In this section we look at 8 crystals of space group C2/m that contain nitrogen, whose effective electron mass and effective hole mass were calculated with r2SCAN in VASP 6.6.1 and are given in the table below. The mean atomic mass listed in the table follows from the formula of each crystal and does not depend on the calculations.

\begin{tabular}{lrrr}
\hline
crystal & electron mass (mₑ) & mean atomic mass (u) & hole mass (mₑ) \\
\hline
Sc6AlInN8 & 0.341 & 32.72 & 0.38 \\
YSc4AlN6 & 0.295 & 31.65 & 0.39 \\
YAlGa6N8 & 0.217 & 40.39 & 0.44 \\
Ca2TaN3 & 0.363 & 50.52 & 0.54 \\
YGaN2 & 0.441 & 46.66 & 0.59 \\
GaAlN2 & 0.333 & 31.18 & 0.64 \\
Sc2C3N6 & 0.854 & 19.09 & 1.22 \\
Sr2SiCN4 & 0.588 & 33.92 & 1.32 \\
\hline
\end{tabular}

On the whole, crystals with a larger effective electron mass also tend to have a larger effective hole mass, although the trend is not without exceptions. Sc6AlInN8 is one case that doesn't fit. Its effective electron mass of 0.341 mₑ is larger than the 0.217 mₑ of YAlGa6N8. Its effective hole mass of 0.38 mₑ is smaller than the 0.44 mₑ of YAlGa6N8.

The effective electron mass ranges from 0.217 mₑ for YAlGa6N8 up to 0.854 mₑ for Sc2C3N6. For the 4 crystals that contain aluminium, the mean effective electron mass is 0.296 mₑ, and for all the others it is 0.561 mₑ.